# Table of lattice parameter a and density for crystals of space group P2_13

For 9 crystals of space group P2_13, the table gives the lattice parameter a and density as calculated with r2SCAN in GPAW 26.7.0. The column of mean atomic mass is derived from the formula rather than calculated.

| crystal | a (Å) | density (g/cm³) | mean atomic mass (u) |
|---|---|---|---|
| PdBiTe | 6.723 | 9.7 | 148 |
| GaPt | 4.923 | 14.7 | 132 |
| PdBiSe | 6.504 | 9.5 | 131 |
| CaPt | 5.595 | 8.9 | 118 |
| CoSbS | 5.833 | 7.1 | 71 |
| CoGe | 4.582 | 9.1 | 66 |
| AlCo | 4.556 | 6.0 | 43 |
| AlNi | 4.583 | 5.9 | 43 |
| NaBrO3 | 6.694 | 3.3 | 30 |

The density ranges from 3.3 g/cm³ for NaBrO3 to 14.7 g/cm³ for GaPt. Crystals with a higher density tend to have a higher mean atomic mass as well.

An exception is GaPt: its density is higher than that of PdBiTe (14.7 g/cm³ against 9.7 g/cm³), yet its mean atomic mass is lower (132 u against 148 u). With a volume per atom of 25.3 Å³ against 14.9 Å³, the atoms of PdBiTe occupy more room than those of GaPt, and this more than offsets their greater mass, making PdBiTe the less dense crystal.